## Calculated electronic permittivity, minimum optical phonon frequency and band gap, crystals of two elements

The table below lists the electronic permittivity, minimum optical phonon frequency and band gap of 12 crystals of two elements, all calculated with r2SCAN+D4 in the unnamed code.

```
crystal  structure  electronic relative permittivity  min. optical phonon at Γ (cm⁻¹)  band gap (eV)
BN        wurtzite                               4.5                              488            5.7
AlN       P6_3/mmc                               4.3                              275            4.1
CaF2      fluorite                               2.2                              266            8.1
Si3N4       P6_3/m                               4.0                              184            5.0
Ga2O3         C2/m                               3.8                              112            3.1
GaP           R-3m                              10.9                               76            1.0
BiO2          C2/c                               6.3                               58            1.7
AlSe          Pnnm                               6.1                               57            1.9
GaSe          Pnnm                               7.6                               52            1.6
CaBr2         Pnnm                               3.1                               41            5.1
MgSe           R3m                               4.2                               37            3.4
InSe          Pnnm                              10.3                               37            1.1
```

In most cases, a crystal with a higher electronic permittivity showed a smaller band gap. Against this tendency, the band gap of BN (5.7 eV) was larger than that of Ga2O3 (3.1 eV), even though BN had the higher electronic permittivity (4.5 against 3.8).